Below you'll find work function, density of states near the Fermi level and surface energy for 7 films with (11-20) faces. These are calculated values (PBEsol, run in the unnamed code).

```
crystal          crystal structure   film  work function (eV)  DOS within 0.2 eV of the Fermi level (states/eV per atom)  surface energy (J/m²)
HfMoCN(11-20)                 P3m1  5.9 Å                3.97                                                      0.606                    2.9
Fe2Si(11-20)                 P-3m1  7.8 Å                4.99                                                      0.958                    2.5
TaNbC2(11-20)                P-6m2  5.6 Å                3.95                                                      0.267                    2.3
HfMoN2(11-20)                P-6m2  7.4 Å                3.97                                                      0.668                    1.8
Cu4Ag3Pt(11-20)                R3m  6.8 Å                4.52                                                      0.331                    1.5
TiSe(11-20)              NiAs type  8.4 Å                3.81                                                      0.826                    1.2
Si3C(11-20)                    R3m  6.8 Å                4.81                                                      0.334                    1.1
```

The work function ranges from 3.81 eV for TiSe(11-20) up to 4.99 eV for Fe2Si(11-20). Comparing the density of states near the Fermi level with the work function across the table, there is no clear pattern.